### Crystals of space group P6/mmm that contain silver compared by elastic constant C13, shear modulus, lattice parameter a and elastic constant C12

Values for elastic constant C13, shear modulus, lattice parameter a and elastic constant C12 of 7 crystals of space group P6/mmm that contain silver come from MACE-MPA-0 calculations run in MACE.

| crystal | C13 (GPa) | shear modulus (GPa) | a (Å) | C12 (GPa) |
|---|---|---|---|---|
| LaAg3Si2 | 64 | 17.82 | 5.682 | 82.74 |
| LaAl3Ag2 | 57 | 43.68 | 5.620 | 54.32 |
| GdAg3Si2 | 60 | 31.18 | 5.599 | 65.67 |
| YAg3Si2 | 63 | 33.45 | 5.564 | 74.01 |
| In2Ni3Ag | 56 | 34.08 | 5.261 | 83.14 |
| CoCu2Ag | 45 | 34.37 | 5.215 | 87.93 |
| CoAgRu2 | 78 | 47.69 | 5.194 | 110.01 |

Crystals with a larger lattice parameter a mostly have a lower elastic constant C12. LaAg3Si2 breaks the pattern relative to GdAg3Si2, with a larger lattice parameter a (5.682 Å vs 5.599 Å) but a higher elastic constant C12 (82.74 GPa vs 65.67 GPa). Split the table: the 3 crystals that contain silicon average 5.615 Å in lattice parameter a, the others 5.322 Å. The lattice parameter a ranges from 5.194 Å for CoAgRu2 to 5.682 Å for LaAg3Si2.